## Table of mean nearest-neighbour distance and density, crystals that contain bismuth

Calculations with PET-OMat-S in UPET 0.3.1 gave the mean nearest-neighbour distance and density shown here. The set covers 20 crystals that contain bismuth. The column of mean atomic mass needs no calculation. The formula fixes it. Calculations of this kind do not show whether all of these crystals can be made. Some of them exist only on paper.

| crystal | structure | mean atomic mass (u) | mean nearest-neighbour distance (Å) | density (g/cm³) |
|---|---|---|---|---|
| AlBiO3 | R3c | 57 | 1.9850 | 8.28 |
| InAuPdBi | F-43m | 157 | 3.0577 | 11.83 |
| LaSn2BiO6 | R-3 | 68 | 2.2159 | 6.42 |
| Li3Bi | Fm-3m | 57 | 2.9115 | 5.02 |
| Al2GaBBi4 | P3m1 | 121 | 2.6503 | 6.60 |
| LaIn2BiO6 | P-3m1 | 67 | 2.1985 | 7.04 |
| ScBiO3 | R3m | 60 | 2.0678 | 6.63 |
| Na3BiO4 | I-42m | 43 | 2.1558 | 3.99 |
| La2BiSb | P4/mmm | 152 | 3.3033 | 7.01 |
| AlGaBi2 | P-4m2 | 129 | 2.7978 | 6.33 |
| Sr4Bi3 | I-43d | 140 | 3.4222 | 6.06 |
| AlGaInBiSb4 | Aem2 | 113 | 2.7875 | 5.33 |
| AlGaBiP | Pm | 84 | 2.4875 | 5.22 |
| LaMgBiSb | P4/nmm | 123 | 3.1475 | 7.04 |
| Co3Cu3Bi2 | Amm2 | 98 | 2.5461 | 10.43 |
| AlBiS3 | R3c | 66 | 2.4781 | 5.05 |
| BaLaBiCl8 | C2 | 70 | 2.9037 | 4.26 |
| Au5Bi | R32 | 199 | 2.9307 | 16.61 |
| Bi2S3 | Pnma | 103 | 2.6741 | 6.47 |
| BaSrLi2Bi2 | P-3m1 | 109 | 3.1255 | 5.70 |

- In most cases, where the mean atomic mass is higher, the mean nearest-neighbour distance is larger.
- Not all pairs follow the trend. AlGaBiP has a higher mean atomic mass than Li3Bi (84 u vs. 57 u). Its mean nearest-neighbour distance is smaller, though: 2.4875 Å vs. 2.9115 Å.
- The mean nearest-neighbour distance is largest for Sr4Bi3 and smallest for AlBiO3. The two values are 3.4222 Å and 1.9850 Å.